The table lists the mean nearest-neighbour distance, electron affinity and minimum direct gap of 8 films with (101) faces. All values were calculated with LDA in CP2K.

| crystal | crystal structure | film | mean nearest-neighbour distance (Å) | electron affinity (eV) | minimum direct gap (eV) |
|---|---|---|---|---|---|
| ZrO2(101) | P4_2/nmc | 11.8 Å | 2.074 | 3.61 | 3.75 |
| TiO2(101) | – | 10 Å, O at the surface | 1.824 | 4.88 | 2.04 |
| Bi2SeO2(101) | I4/mmm | 7.4 Å | 2.309 | 3.45 | 1.71 |
| Ti2SO3(101) | – | 10 Å, S at the surface | 1.887 | 5.80 | 1.55 |
| InTlSe2(101) | I4/mcm | 7.6 Å | 2.674 | 3.90 | 1.37 |
| Ge3S2O4(101) | – | 7 Å, S at the surface | 1.925 | 5.16 | 1.12 |
| Ti2SeO3(101) | – | 10 Å, Se at the surface | 1.919 | 5.64 | 0.90 |
| Ge3Se2O4(101) | – | 7 Å, Se at the surface | 1.953 | 4.67 | 0.83 |

Ti2SO3(101) has the largest electron affinity in the table, 5.80 eV. Bi2SeO2(101) has the smallest electron affinity, 3.45 eV. Sorting by electron affinity roughly reverses the order by mean nearest-neighbour distance. Crystals with a larger electron affinity mostly have a smaller mean nearest-neighbour distance. Ti2SeO3(101) is an exception. Its electron affinity is larger than that of TiO2(101) (5.64 eV against 4.88 eV). Yet its mean nearest-neighbour distance is larger: 1.919 Å against 1.824 Å. Mean electron affinity: 5.44 eV for the 3 crystals that contain titanium, 4.16 eV for the others.